# Calculated mean nearest-neighbour distance and minimum direct gap of crystals that contain carbon

Below are 8 crystals that contain carbon. Their mean nearest-neighbour distance and minimum direct gap were computed at the revPBE level with GPAW 26.7.0. The mean atomic mass is not a calculated result. It follows directly from the chemical formula.

| crystal | structure | mean atomic mass (u) | mean nearest-neighbour distance (Å) | minimum direct gap (eV) |
|---|---|---|---|---|
| SiC | wurtzite | 20.0 | 1.9040 | 3.933 |
| SiC | P3m1 | 20.0 | 1.9060 | 2.865 |
| SiC | zinc blende | 20.0 | 1.9074 | 4.519 |
| HfSiC2 | P3m1 | 57.6 | 1.9705 | 1.353 |
| CaBe2CS | P3m1 | 20.4 | 2.0480 | 2.209 |
| HfC | P6_3mc | 95.3 | 2.1767 | 0.911 |
| HfC | zinc blende | 95.3 | 2.1992 | 0.349 |
| ScAuC | P6_3mc | 84.6 | 2.3357 | 0.430 |

Of all the crystals, SiC (zinc blende) has the largest minimum direct gap, with 4.519 eV. At the other end stands HfC (zinc blende), with 0.349 eV. Next we compare the minimum direct gap with the mean atomic mass. Crystals with a larger minimum direct gap mostly have a lower mean atomic mass. An exception to the trend: HfC (P6_3mc) has a larger minimum direct gap than ScAuC (0.911 eV against 0.430 eV), but a higher mean atomic mass (95.3 u against 84.6 u). Consider only the 4 crystals that contain silicon. Their mean minimum direct gap comes to 3.167 eV. The remaining crystals give a mean of 0.975 eV.